The following table gives the band gap, volume per atom and lattice parameter c of 7 crystals of space group C2/c, as calculated in SIESTA 5.4.2 with revPBE.

| crystal | band gap (eV) | volume per atom (Å³) | c (Å) |
|---|---|---|---|
| CaAg2O2 | 1.319 | 19.20 | 6.47 |
| NaBiO2 | 1.093 | 16.49 | 6.12 |
| Cu2PbO2 | 0.702 | 16.36 | 6.23 |
| Cr2F5 | 0.239 | 13.42 | 7.25 |
| CrSeO4 | 0.197 | 16.31 | 7.80 |
| PtRu2 | 0.000 | 14.52 | 5.22 |
| RhRu2 | 0.000 | 14.04 | 5.13 |

- The volume per atom and the band gap mostly move in the same direction. A crystal with a larger volume per atom usually also has a larger band gap.
- Compare PtRu2 and Cr2F5: the volume per atom is larger for PtRu2 (14.52 Å³ as opposed to 13.42 Å³), yet the band gap of PtRu2 is smaller, at 0.000 eV against 0.239 eV.
- Although NaBiO2 and CrSeO4 share almost the same volume per atom (16.49 Å³ against 16.31 Å³), the band gap of NaBiO2 is 1.093 eV and that of CrSeO4 is 0.197 eV.